The table below lists the mean nearest-neighbour distance, density and band gap of 13 crystals that contain oxygen, calculated with PW91 in VASP 6.6.1.

```
crystal            structure  mean nearest-neighbour distance (Å)  density (g/cm³)  band gap (eV)
NaTiO3                  P4mm                                1.980            2.894            0.0
VMnCr4O8               F-43m                                1.989            4.864            0.0
CaRuO3      cubic perovskite                                2.118            5.247            0.0
NbAlO4                P2_1/c                                1.933            5.287            1.7
BaTiO3                  P4mm                                2.095            5.835            1.8
Ba3ZrTi2O9             P-3m1                                2.186            5.981            2.0
SnO2                  rutile                                2.090            6.628            0.7
HfTiO4              P2_12_12                                1.965            7.026            2.6
ScTaO4                 P-4m2                                2.025            7.426            2.6
YTaO4                  P-4m2                                2.107            7.923            2.4
HfO2                  rutile                                2.096            9.184            3.9
HfO2                  Pca2_1                                2.068           10.358            4.3
HfO2                P4_2/nmc                                2.065           10.395            4.7
```

- A larger band gap mostly goes with a higher density in this table.
- Compare BaTiO3 and SnO2: the band gap is 1.8 eV for BaTiO3 and 0.7 eV for SnO2, so BaTiO3 has the larger band gap. Its density, however, is lower: 5.835 g/cm³ against 6.628 g/cm³.
- Split the table into the 4 crystals that contain hafnium and the rest. The mean band gap is 3.9 eV for the first group and 1.2 eV for the second.

The band gaps from PW91 are usually below the measured ones. PW91 usually gives volumes slightly larger than measured, and therefore densities slightly too low.